## Survey of distance to the site's neighbours and change in volume per atom in point defects in crystals that contain germanium

For 19 point defects in crystals that contain germanium, the distance to the site's neighbours and change in volume per atom were calculated with r2SCAN in the unnamed plane-wave code. The results follow.

```
crystal      crystal structure                      defect  mean distance to neighbours (Å)  change in volume (%)
Pd4SiGe3                P2_1/m                    12.5% Au                           2.7985                   2.1
ZrTiSiGe                    Pm                    12.5% Al                           2.7292                   0.7
GeSnO4                      Pc  Al-doped, cell of 24 atoms                           1.7447                   2.1
Cu3Ge                 P6_3/mmc  Li-doped, cell of 24 atoms                           2.6014                   0.1
Si5Ge7                      C2                      20% Ga                           2.4206                   1.4
Si3Ge3Sn2C2                R3m  Al-doped, cell of 30 atoms                           1.9680                  -2.5
Si15Ge                      Cm  Al-doped, cell of 48 atoms                           2.4580                   0.5
GeBi2O5                 Cmc2_1  Si-doped, cell of 32 atoms                           1.6420                  -1.0
ZnGeP2                   I-42d  Se-doped, cell of 32 atoms                           2.5140                   1.5
GeSe2                    I-42d   I-doped, cell of 48 atoms                           2.7016                   2.2
Si3Ge3N8                  Imm2  Ga-doped, cell of 28 atoms                           2.0104                   0.5
BeCdGe2P4                  I-4  Sn-doped, cell of 40 atoms                           2.5178                   1.2
Ni4Si3Ge                    R3  As-doped, cell of 32 atoms                           2.4875                   0.7
TaW3Si7Ge                   Cm                    16.7% Ti                           2.6338                   0.5
Si8Ge3Sn                    Cm  In-doped, cell of 24 atoms                           2.5645                   2.3
Hf3Ge2                  P4/mbm  Sc-doped, cell of 30 atoms                           2.8099                   0.3
SiGe5N8                     Pm   C-doped, cell of 28 atoms                           1.8945                   1.2
SiGe5Sn4                  Imm2                    12.5% Sb                           2.6664                   0.9
Ge5Sn2Pb3                  R3m                    12.5% Bi                           2.8022                   1.2
```

The change in volume per atom and the distance to the site's neighbours show no evident connection here. The change in volume per atom ranges from -2.5 % for Al-doped Si3Ge3Sn2C2 to 2.3 % for In-doped Si8Ge3Sn.